## Calculated surface energy, electron affinity, ionisation energy and band gap of films with (010) faces that contain nitrogen

This exercise uses calculated data for 11 films with (010) faces that contain nitrogen. The table gives surface energy, electron affinity, ionisation energy and band gap, obtained with PBEsol in VASP 6.6.1.

```
crystal         crystal structure    film  surface energy (J/m²)  electron affinity (eV)  ionisation energy (eV)  band gap (eV)
GaAlN2(010)                    Cm   6.3 Å                    2.1                   3.620                    5.94          2.316
Ga3AlN4(010)                   Cm   7.9 Å                    2.0                   3.879                    5.82          1.942
TiSiN2O(010)                   Cc   5.8 Å                    1.6                   3.296                    5.27          1.969
AlBN2(010)                 Pmc2_1   5.0 Å                    2.8                   3.303                    5.23          1.931
ScInN2(010)                Pna2_1   7.0 Å                    1.5                   2.903                    4.40          1.494
YScIn2N4(010)                C2/m   6.7 Å                    2.0                   3.795                    4.08          0.289
Sc2AlInN4(010)                 Cm   7.8 Å                    2.4                   3.563                    4.06          0.500
NaLiH4N2(010)                Fdd2  10.5 Å                    0.2                   1.668                    3.98          2.316
Sc4InN5(010)                 Immm   9.0 Å                    1.2                   3.280                    3.94          0.659
Sc5GaN6(010)                 C2/m   9.4 Å                    2.7                   2.758                    3.57          0.810
CaLiN(010)                   Pnma   7.3 Å                    1.0                   2.294                    3.05          0.754
```

A tendency appears when we sort by the ionisation energy. As the ionisation energy becomes higher, the electron affinity mostly becomes larger. An example against the trend is TiSiN2O(010) compared with YScIn2N4(010). With 5.27 eV against 4.08 eV, TiSiN2O(010) has the higher ionisation energy. Its electron affinity, however, is smaller: 3.296 eV against 3.795 eV.

Compare NaLiH4N2(010) and Sc4InN5(010). Their ionisation energies are nearly equal, 3.98 eV and 3.94 eV. Their electron affinities differ clearly, 1.668 eV against 3.280 eV. The ionisation energy ranges from 3.05 eV for CaLiN(010) to 5.94 eV for GaAlN2(010). So GaAlN2(010) has the highest value, and CaLiN(010) has the lowest. Split the table into two groups. The 4 crystals that contain aluminium have a mean ionisation energy of 5.26 eV. The others have a mean of 4.04 eV.